Calculations with SevenNet-l3i5 in SevenNet gave the change in volume per atom and distance to the site's neighbours of 9 point defects in crystals that contain carbon. The table shows the results.

| crystal | crystal structure | defect | change in volume (%) | mean distance to neighbours (Å) |
|---|---|---|---|---|
| Ti2Mo2SiC3 | P6_3/mmc | 8.33% Hf | 0.8 | 2.26 |
| TiTa3C4 | Pm-3m | Cl-doped, cell of 32 atoms | 1.8 | 2.40 |
| SnC | zinc blende | 6.25% N | −0.1 | 2.21 |
| Ta5NbC3 | Cm | 5% V | −0.6 | 2.09 |
| Si7GeC8 | R3m | 4.17% N | −0.3 | 1.95 |
| ZrSiC2 | P3m1 | 16.7% Ga | 1.8 | 2.05 |
| Zr4CN3 | C2/m | 8.33% S | 2.4 | 2.46 |
| Nb3Mo3C5N | P31m | 16.7% Bi | 3.5 | 2.63 |
| Nb2GaC | P6_3/mmc | Hf-doped, cell of 32 atoms | 0.7 | 2.24 |

The change in volume per atom is largest for Nb3Mo3C5N with 16.7% Bi, at 3.5 %. It is smallest for Ta5NbC3 with 5% V, at −0.6 %. The distance to the site's neighbours tends to follow the change in volume per atom. When the change in volume per atom is larger, the distance to the site's neighbours is mostly larger. An exception is ZrSiC2 with 16.7% Ga. Its change in volume per atom of 1.8 % is larger than the 0.7 % of Hf-doped Nb2GaC. Its distance to the site's neighbours of 2.05 Å is smaller than the 2.24 Å of Hf-doped Nb2GaC.